## Sheets that contain tellurium: interlayer binding energy, mean nearest-neighbour distance and layer spacing

This brief covers 8 sheets that contain tellurium. Their interlayer binding energy, mean nearest-neighbour distance and layer spacing were calculated with rVV10, run in the unnamed code.

<table>
<tr><th>crystal</th><th>form</th><th>binding energy of the two layers (J/m²)</th><th>mean nearest-neighbour distance (Å)</th><th>layer spacing (Å)</th></tr>
<tr><td>SnBiSbTe4</td><td>parallel, Te over Bi</td><td>0.3683</td><td>3.13</td><td>14.45</td></tr>
<tr><td>SnSb2Te4</td><td>turned 180°, Te over a deeper Te</td><td>0.4082</td><td>3.12</td><td>14.23</td></tr>
<tr><td>GeBi2Te3Se</td><td>turned 180°, Se over Bi</td><td>0.3981</td><td>3.02</td><td>14.21</td></tr>
<tr><td>BiSbTeSe2</td><td>parallel, Se over Te</td><td>0.4224</td><td>2.96</td><td>9.83</td></tr>
<tr><td>GaGeSbTe4</td><td>parallel, Te over Te</td><td>0.3355</td><td>2.91</td><td>14.76</td></tr>
<tr><td>GePbTeSe2</td><td>parallel, Se over Pb</td><td>0.5593</td><td>2.83</td><td>10.21</td></tr>
<tr><td>As2Te2S</td><td>turned 180°, Te over S</td><td>0.4159</td><td>2.82</td><td>9.79</td></tr>
<tr><td>WTeSe</td><td>turned 180°, Se over W</td><td>0.4497</td><td>2.65</td><td>6.87</td></tr>
</table>

The interlayer binding energy of GePbTeSe2 is the highest in the table, at 0.5593 J/m², and that of GaGeSbTe4 the lowest, at 0.3355 J/m². Where the layer spacing is larger, the interlayer binding energy is mostly lower. Compare GePbTeSe2 with As2Te2S: the layer spacing is 10.21 Å against 9.79 Å, so larger for GePbTeSe2, while the interlayer binding energy of GePbTeSe2 is higher, 0.5593 J/m² against 0.4159 J/m². Of the entries, 4 contain selenium. Their mean interlayer binding energy is 0.4574 J/m², compared with 0.3820 J/m² for the others.